Calculations with PBE in the unnamed code gave the maximum shift of a host atom and defect formation energy of the 14 oxygen interstitials in crystals that contain silicon in this table.

```
crystal,crystal structure,defect,max. shift of a host atom (Å),defect formation energy (eV)
LuTiSi,P4/nmm,"O interstitial, cell of 25 atoms",0.2,-4.429
Si8Ge3Sn,Cm,"O interstitial, cell of 25 atoms",0.4,-2.479
SiGe4Sn3,Cm,"O interstitial, −0.5% biaxial strain in the (11-20) plane, cell of 33 atoms",0.6,-2.374
SiSn3C4,P-43m,"O interstitial, cell of 33 atoms",0.6,-0.697
Co2NiSi6,I4/mmm,"O interstitial, cell of 37 atoms",0.3,-0.667
Co3NiSi8,I4/mmm,"O interstitial, cell of 25 atoms",0.4,-0.575
NiPdSi2,Pmc2_1,"O interstitial, cell of 33 atoms",0.4,0.109
Ni3PdSi4,P2_1/m,"O interstitial, cell of 33 atoms",0.6,0.751
LiSiNO,Pca2_1,"O interstitial, cell of 33 atoms",0.4,1.441
Y2Si2O7,C2/m,"O interstitial, cell of 34 atoms",0.5,1.525
ZrHfSi2O8,Pm,"O interstitial, cell of 25 atoms",1.3,1.543
ScInSiGeO7,P1,"O interstitial, cell of 34 atoms",0.9,1.564
SnSiO4,Cmmm,"O interstitial, cell of 25 atoms",0.7,1.888
Zn4SiGeO8,I-4,"O interstitial, cell of 43 atoms",0.7,1.948
```

At 1.948 eV, the defect formation energy of the O interstitial in Zn4SiGeO8 is the highest. At -4.429 eV, that of the O interstitial in LuTiSi is the lowest. Crystals with a larger maximum shift of a host atom mostly have a higher defect formation energy. An exception: the O interstitial in SiGe4Sn3 has a larger maximum shift of a host atom than the O interstitial in LiSiNO (0.6 Å against 0.4 Å), and still its defect formation energy of -2.374 eV is lower than that of the O interstitial in LiSiNO, 1.441 eV. The tendency fails for the O interstitial in SiSn3C4 and the O interstitial in NiPdSi2 too. With 0.6 Å against 0.4 Å, the maximum shift of a host atom of the O interstitial in SiSn3C4 is larger, yet its defect formation energy, -0.697 eV, is lower than the 0.109 eV found for the O interstitial in NiPdSi2. For the 6 crystals that contain oxygen, the mean defect formation energy is 1.651 eV. For the rest it is -1.295 eV.

Each defect is neutral, and its energy is taken for atoms exchanged with the pure elements.